## Calculated Young's modulus and transverse speed of sound of crystals of space group Fm-3m

Below are 10 crystals of space group Fm-3m with their Young's modulus and transverse speed of sound. The values come from calculations with PBEsol, run in the unnamed plane-wave code. The mean atomic mass is not a calculated result. It follows from the formula.

| crystal | Young's modulus (GPa) | transverse speed of sound (km/s) | mean atomic mass (u) |
|---|---|---|---|
| HfZn3 | 89.58 | 1.80 | 93.7 |
| Ba2LiRuO6 | 127.58 | 2.82 | 47.9 |
| Cs2GePbCl6 | 32.07 | 1.76 | 75.8 |
| SrNb2PbO6 | 160.89 | 2.84 | 57.7 |
| Sc6In2O | 117.56 | 3.09 | 57.3 |
| Mg2Sc6O | 106.06 | 3.76 | 37.1 |
| Sr2ScRuO6 | 226.67 | 4.02 | 41.7 |
| BaSrGe2O6 | 296.22 | 4.26 | 46.6 |
| Sc6Ga2O | 122.89 | 3.34 | 47.2 |
| Sc6Al2O | 131.54 | 3.97 | 37.7 |

At 4.26 km/s, the transverse speed of sound of BaSrGe2O6 is the highest here. The transverse speed of sound of Cs2GePbCl6, 1.76 km/s, is the lowest. The transverse speed of sound and the mean atomic mass tend to run opposite. A higher transverse speed of sound usually comes with a lower mean atomic mass. BaSrGe2O6 and Mg2Sc6O go against this. The transverse speed of sound of BaSrGe2O6 is higher, 4.26 km/s against 3.76 km/s. Yet its mean atomic mass is higher, 46.6 u against 37.1 u.